Crystals of space group Fmm2: effective electron mass, band gap and mean nearest-neighbour distance

The table below lists the effective electron mass, band gap and mean nearest-neighbour distance of 7 crystals of space group Fmm2, all calculated with PBE+D3(BJ) in VASP.

| crystal | electron mass (mₑ) | band gap (eV) | mean nearest-neighbour distance (Å) |
|---|---|---|---|
| AlB7P8 | 0.3 | 0.418 | 1.881 |
| InB6N7 | 0.5 | 2.946 | 1.482 |
| AlB7N8 | 0.9 | 3.614 | 1.476 |
| AlB4N5 | 0.8 | 2.649 | 1.541 |
| ScB6N7 | 0.7 | 1.739 | 1.478 |
| AlB6N7 | 0.5 | 3.206 | 1.466 |
| Zr2TiSnN4Cl4 | 0.7 | 1.316 | 2.202 |

- The largest band gap here belongs to AlB7N8, at 3.614 eV. The smallest band gap belongs to AlB7P8, at 0.418 eV.
- The band gap and the mean nearest-neighbour distance tend to move in opposite directions here. Where the band gap is larger, the mean nearest-neighbour distance is usually smaller.
- One exception is InB6N7 compared with ScB6N7: the band gap of InB6N7 is larger (2.946 eV against 1.739 eV), but its mean nearest-neighbour distance is larger, at 1.482 Å against 1.478 Å.